## Minimum optical phonon frequency and lattice parameter a of crystals of space group R3m that contain nitrogen

We ran PBE in SIESTA 5.4.2 on 12 crystals of space group R3m that contain nitrogen. What came out is the minimum optical phonon frequency and lattice parameter a you see in the table. The mean atomic mass is just the formula, worked out. No calculation needed.

```
crystal  mean atomic mass (u)  min. optical phonon at Γ (cm⁻¹)  a (Å)
B2PN                     16.7                           294.08   2.92
ZnSiN2                   30.4                           162.44   3.09
ScBN2                    20.9                           155.89   3.02
Al2PN                    24.7                           150.14   3.49
MgGeN2                   31.2                           149.00   3.26
InBN2                    38.4                           143.21   3.10
MgSnN2                   42.8                           118.66   3.47
AlGaPN                   35.4                           115.83   3.57
GaInN2                   53.1                            96.05   3.41
ZnSnN2                   53.0                            92.78   3.45
GeSnN2                   54.8                            85.96   3.23
BaSrIN                   91.5                            55.56   4.12
```

Put the mean atomic mass next to the minimum optical phonon frequency. Mostly, when one goes up, the other goes down. The trend isn't perfect. Compare ZnSiN2 with ScBN2. Mean atomic mass: 30.4 u and 20.9 u. Minimum optical phonon frequency: 162.44 cm⁻¹ and 155.89 cm⁻¹. So ZnSiN2 has the higher mean atomic mass, but its minimum optical phonon frequency is higher. The minimum optical phonon frequency runs from 55.56 cm⁻¹ for BaSrIN up to 294.08 cm⁻¹ for B2PN.